This table covers 16 crystals of space group P-43m. The Debye temperature and mean nearest-neighbour distance shown for each were computed with PBEsol, and the runs were done in Quantum ESPRESSO 7.5.

| crystal | elastic Debye temperature (K) | mean nearest-neighbour distance (Å) |
|---|---|---|
| Nb4Fe4Sb3As | 421.04 | 2.510 |
| SiGe7 | 373.41 | 2.427 |
| Zn4TeSe3 | 258.00 | 2.474 |
| NbCu3S4 | 314.61 | 2.315 |
| Si3P4 | 567.74 | 2.275 |
| Mg4Ag4Sb3As | 202.85 | 2.754 |
| Cd4Se3S | 189.37 | 2.577 |
| Sc4Ni3PdSb4 | 382.17 | 2.630 |
| ZnBe3Se4 | 389.27 | 2.261 |
| CdHg3Se4 | 151.92 | 2.647 |
| Cd3HgSe4 | 168.55 | 2.640 |
| MgZn3O4 | 418.31 | 1.968 |
| Hg4Te3S | 121.16 | 2.679 |
| Cd4TeSe3 | 174.67 | 2.667 |
| Hg4TeSe3 | 139.79 | 2.687 |
| Sc4NiPd3Sb4 | 340.59 | 2.660 |

Crystals with a larger mean nearest-neighbour distance mostly have a lower Debye temperature, though the trend is not strict. The trend does not hold for Mg4Ag4Sb3As and CdHg3Se4. With 2.754 Å against 2.647 Å, Mg4Ag4Sb3As has the larger mean nearest-neighbour distance, and still its Debye temperature, at 202.85 K, is higher than that of CdHg3Se4, at 151.92 K. Sc4NiPd3Sb4 and Cd4Se3S also go against the tendency. The mean nearest-neighbour distance of Sc4NiPd3Sb4 is larger (2.660 Å against 2.577 Å), but its Debye temperature (340.59 K) is higher than that of Cd4Se3S (189.37 K). Along Zn4TeSe3 258.00 K, Cd4TeSe3 174.67 K, Hg4TeSe3 139.79 K, where one element moves down its group and the rest stays the same, the Debye temperature goes down at every step. The 4 crystals that contain mercury have a mean Debye temperature of 145.35 K, and the others one of 336.00 K. With almost equal mean nearest-neighbour distance (2.687 Å for Hg4TeSe3, 2.660 Å for Sc4NiPd3Sb4), these two still differ clearly in Debye temperature: 139.79 K against 340.59 K.